Survey of indium-doped crystals with respect to distance to the site's neighbours and change in volume per atom

The table below lists the distance to the site's neighbours and change in volume per atom of 9 indium-doped crystals, calculated with PBE in GPAW.

| crystal | crystal structure | defect | mean distance to neighbours (Å) | change in volume (%) |
|---|---|---|---|---|
| Si5GeN8 | Pm | In-doped, cell of 42 atoms | 2.0401 | 3.22 |
| ZnSiN2 | P3m1 | In-doped, cell of 36 atoms | 2.1023 | 2.70 |
| ZnS | P6_3mc | In-doped, cell of 36 atoms | 2.6077 | 2.67 |
| HfPtSi | Pnma | In-doped, cell of 24 atoms | 2.7965 | 2.62 |
| Ti3SiC2 | P6_3/mmc | In-doped, cell of 48 atoms | 2.8185 | 1.46 |
| ZnCd3Te2Se2 | P3m1 | In-doped, cell of 32 atoms | 2.8522 | 0.89 |
| Si5Ge2Sn | R3m | In-doped, cell of 32 atoms | 2.5512 | −0.26 |
| PbTe | rock salt | In-doped, cell of 32 atoms | 3.2229 | −0.64 |
| ScSnSe2I | I-4m2 | In-doped, cell of 25 atoms | 3.0732 | −0.88 |

Crystals with a larger distance to the site's neighbours tend to have a smaller change in volume per atom, although the relation is not strict. Not every pair follows the trend, however. In-doped HfPtSi has a larger distance to the site's neighbours than In-doped Si5Ge2Sn, with 2.7965 Å compared with 2.5512 Å, but its change in volume per atom of 2.62 % is larger than the −0.26 % of In-doped Si5Ge2Sn.